## Results for point defects in crystals that contain titanium (change in volume per atom, distance to the site's neighbours, gap between filled and empty levels and maximum atomic spin moment)

The table lists 8 point defects in crystals that contain titanium with their change in volume per atom, distance to the site's neighbours, gap between filled and empty levels and maximum atomic spin moment. Every value comes from my r2SCAN calculations in the unnamed plane-wave code.

<table>
<tr><th>crystal</th><th>crystal structure</th><th>defect</th><th>change in volume (%)</th><th>mean distance to neighbours (Å)</th><th>gap between filled and empty levels (eV)</th><th>max. spin moment of an atom (μB)</th></tr>
<tr><td>SrTiO3</td><td>I4/mcm</td><td>Rh-doped, cell of 40 atoms</td><td>−1.1</td><td>2.744</td><td>1.2</td><td>2.3</td></tr>
<tr><td>CaTiO3</td><td>Pnma</td><td>V-doped, cell of 40 atoms</td><td>−0.3</td><td>1.934</td><td>0.5</td><td>0.8</td></tr>
<tr><td>MgTi2O5</td><td>Cmcm</td><td>V-doped, cell of 48 atoms</td><td>−0.3</td><td>1.958</td><td>1.2</td><td>0.8</td></tr>
<tr><td>Zr3TiO8</td><td>P-43m</td><td>6.25% N</td><td>0.7</td><td>1.880</td><td>0.0</td><td>0.5</td></tr>
<tr><td>TiO2</td><td>Pbcn</td><td>N-doped, cell of 24 atoms</td><td>1.1</td><td>2.017</td><td>1.5</td><td>0.6</td></tr>
<tr><td>Zr2HfTiO8</td><td>I-4</td><td>Bi-doped, cell of 48 atoms</td><td>1.5</td><td>2.166</td><td>0.4</td><td>0.1</td></tr>
<tr><td>TiSiC2</td><td>R3m</td><td>P-doped, cell of 48 atoms</td><td>2.1</td><td>2.328</td><td>0.0</td><td>0.1</td></tr>
<tr><td>Hf3Ti3N4O6</td><td>Amm2</td><td>8.33% Cl</td><td>3.3</td><td>2.608</td><td>0.3</td><td>0.4</td></tr>
</table>

The spread in change in volume per atom is set by Hf3Ti3N4O6 with 8.33% Cl, at 3.3 %, and Rh-doped SrTiO3, at −1.1 %. Where the maximum atomic spin moment is larger, the change in volume per atom is mostly smaller. Hf3Ti3N4O6 with 8.33% Cl and Bi-doped Zr2HfTiO8 don't fit the trend. Although Hf3Ti3N4O6 with 8.33% Cl has the larger maximum atomic spin moment (0.4 μB versus 0.1 μB), its change in volume per atom is larger: 3.3 % against 1.5 %.